# Films with (100) faces compared by electron affinity, ionisation energy and band gap

For 10 films with (100) faces, the electron affinity, ionisation energy and band gap were calculated with r2SCAN+D4, using the unnamed plane-wave code. The results are collected in the table that follows.

```
crystal	crystal structure	film	electron affinity (eV)	ionisation energy (eV)	band gap (eV)
Ba2Cu2O3(100)	C2/m	19.4 Å	1.348	3.462	2.115
Al2BN3(100)	Cmc2_1	13.4 Å	1.674	5.011	3.337
KAuS(100)	Cmcm	12.5 Å	2.168	4.603	2.436
LaBiTeO2(100)	I4mm	8.1 Å	2.214	4.018	1.804
Zn2GaNO2(100)	Cmc2_1	4.8 Å	3.491	5.542	2.050
Ga2AgAsSe2(100)	I-4m2	4.0 Å	4.130	4.522	0.392
InAg2BS4(100)	I-4	5.5 Å	4.288	5.579	1.291
Ag2S3(100)	Fdd2	12.0 Å	4.395	5.579	1.184
KAg2AsO4(100)	I-42m	8.8 Å	4.425	5.529	1.104
ZnHgSe2(100)	Pna2_1	14.3 Å	4.655	5.716	1.061
```

As a rule, though not without exceptions, the band gap falls as the electron affinity rises. The trend fails for Ag2S3(100) against Ga2AgAsSe2(100): Ag2S3(100) leads in electron affinity (4.395 eV against 4.130 eV), but its band gap is larger (1.184 eV against 0.392 eV). Among these crystals, Al2BN3(100) has the largest band gap, at 3.337 eV, and Ga2AgAsSe2(100) the smallest, at 0.392 eV. A mean band gap of 0.993 eV is found for the 4 entries that contain silver, compared with 2.134 eV for the rest.